**Calculated density and volume per atom for crystals that contain iridium**

We calculated the density and volume per atom of 9 crystals that contain iridium with PBEsol, using VASP, and the results are collected in the table. The mean atomic mass is not a calculated result. It follows directly from the formula.

| crystal | structure | density (g/cm³) | volume per atom (Å³) | mean atomic mass (u) |
|---|---|---|---|---|
| Na2IrO3 | C2/m | 7.000 | 11.3 | 48 |
| KLuIrO4 | I4mm | 8.807 | 12.7 | 67 |
| Al5Rh4Ir | P4/m | 9.309 | 13.2 | 74 |
| IrO2 | I4_1/amd | 10.217 | 12.1 | 75 |
| Cr6PdIr | P-6m2 | 10.483 | 12.1 | 76 |
| Al2CuIr | P4mm | 9.415 | 13.7 | 77 |
| Ag3IrN | Pm-3m | 12.186 | 14.4 | 106 |
| Pt3Ir | Cu3Au type | 21.842 | 14.8 | 194 |
| TlIr2Pb2 | P-3m1 | 15.578 | 21.4 | 201 |

The density and the mean atomic mass tend to move together. A higher density usually comes with a higher mean atomic mass, but not in every case. IrO2 does not fit this tendency: its density is higher than that of Al2CuIr (10.217 g/cm³ against 9.415 g/cm³), yet its mean atomic mass is lower (75 u against 77 u). The density of Al2CuIr is below that of IrO2 even though its atoms are heavier on average. This is explained entirely by the volume per atom, which is 13.7 Å³ for Al2CuIr and 12.1 Å³ for IrO2, since density is mean atomic mass over that volume. Averaged over the 3 crystals that contain oxygen, the density comes to 8.675 g/cm³. For the remaining crystals the mean is 13.136 g/cm³.